## Data set: change in volume per atom and distance to the site's neighbours of point defects in crystals that contain germanium

Included here are 14 point defects in crystals that contain germanium, each with its change in volume per atom and distance to the site's neighbours. The calculations were carried out in the unnamed plane-wave code at the r2SCAN+D3(BJ) level.

| crystal | crystal structure | defect | change in volume (%) | mean distance to neighbours (Å) |
|---|---|---|---|---|
| GeN2 | Pa-3 | B-doped, cell of 24 atoms | 3.06 | 1.41 |
| GeS2 | P4_2/nmc | Fe-doped, cell of 24 atoms | −0.46 | 2.23 |
| Si3Ge3Sn2 | P3m1 | 12.5% In | −0.36 | 2.54 |
| Mg2SiGeN4 | P2_1 | Al-doped, cell of 32 atoms | 0.25 | 1.91 |
| Mo3Ge | Pm-3n | 4.17% W | 0.06 | 2.85 |
| Ge3Sn | Pmn2_1 | Al-doped, cell of 32 atoms | −1.49 | 2.46 |
| BaGeB2O6 | R-3 | 7.14% Al | 1.11 | 1.77 |
| ZnGeN2 | Pna2_1 | F-doped, cell of 32 atoms | 0.97 | 2.21 |
| Ge | diamond | Ru-doped, cell of 54 atoms | −0.37 | 2.38 |
| BaMgAgGe2 | I-4m2 | Zn-doped, cell of 45 atoms | 0.09 | 2.70 |
| Si2GeN4 | Imma | O-doped, cell of 28 atoms | 1.05 | 2.01 |
| Ge3N4 | I-43d | 12.5% C | 2.31 | 1.90 |
| CaGe2O5 | Pbam | Sn-doped, cell of 32 atoms | 2.80 | 2.03 |
| Cu2GeSe2S | Cmc2_1 | P-doped, cell of 36 atoms | −0.24 | 2.25 |

The values of distance to the site's neighbours span from 1.41 Å (B-doped GeN2) up to 2.85 Å (Mo3Ge with 4.17% W). In most cases, the entries with a larger distance to the site's neighbours are those with a smaller change in volume per atom. The trend does not hold for Zn-doped BaMgAgGe2 and Fe-doped GeS2. Although Zn-doped BaMgAgGe2 has the larger distance to the site's neighbours of the two (2.70 Å versus 2.23 Å), its change in volume per atom of 0.09 % is larger than that of Fe-doped GeS2 (−0.46 %). Al-doped Mg2SiGeN4 and Ge3N4 with 12.5% C have nearly the same distance to the site's neighbours (1.91 Å and 1.90 Å) but clearly different values of change in volume per atom (0.25 % and 2.31 %).